Listed below are the density, formation energy and volume per atom of 12 crystals of space group I-43d, as calculated with PET-OMat-S in UPET.

```
crystal  density (g/cm³)  formation energy (eV/atom)  volume per atom (Å³)
Si3As4             4.199                        0.14                  21.7
La2C3              6.129                       -0.27                  17.0
Hf3P4              9.106                       -1.00                  17.2
La4Pb3             7.993                       -0.64                  34.9
La4Sb3             6.691                       -1.14                  32.6
Sr4P3              3.670                       -1.02                  28.7
Si3N4              3.408                       -1.07                   9.8
Sn3N4              6.404                        0.28                  15.3
Lu2C3             10.013                       -0.32                  12.8
Y2C3               5.077                       -0.34                  14.0
Hf3As4            10.268                       -0.76                  19.3
Sr4Pb3             6.004                       -0.43                  38.4
```

- The volume per atom is largest for Sr4Pb3 (38.4 Å³) and smallest for Si3N4 (9.8 Å³).
- The formation energy and the volume per atom do not appear to be related in any systematic way here.
- For the remaining crystals the mean volume per atom is 24.2 Å³, whereas for the 3 crystals that contain carbon it is 14.6 Å³.